We run GPAW with LDA on 16 crystals that contain tellurium and report their calculated net spin moment per atom and density of states near the Fermi level in the table. A relaxation with rev-vdW-DF2 precedes these calculations and fixes the structures.

```
crystal      structure  net moment per atom (μB)  DOS within 0.2 eV of the Fermi level (states/eV per atom)
Mn2Ge2TeSe3         Pm                      1.18                                                       0.35
VWTe2Se2          P3m1                      0.11                                                       0.37
CrPTe3            C2/m                      0.54                                                       0.38
MnPTe3            C2/m                      0.00                                                       0.43
VGe2SbTe5         P3m1                      0.23                                                       0.46
VPtTe2Se2         P3m1                      0.23                                                       0.53
NbFeTe4           P2/m                      0.14                                                       0.63
HfReTe4           P3m1                      0.12                                                       0.73
VPtTe2Se2        P-6m2                      0.02                                                       0.78
TiMoTe2S2        P-6m2                      0.02                                                       0.78
VCrTe4            P2/m                      0.58                                                       0.78
TaFeTe4          P-6m2                      0.26                                                       0.81
TaCrTe4          P-6m2                      0.33                                                       0.86
Fe2TeSe           P4mm                      0.82                                                       0.92
VTe2            P6_3mc                      0.00                                                       0.94
Re2Te3Se          P3m1                      0.00                                                       1.04
```

The table places Re2Te3Se at the top in density of states near the Fermi level, with 1.04 states/eV per atom, and Mn2Ge2TeSe3 at the bottom, with 0.35 states/eV per atom. The net spin moment per atom does not follow the density of states near the Fermi level in any clear way here.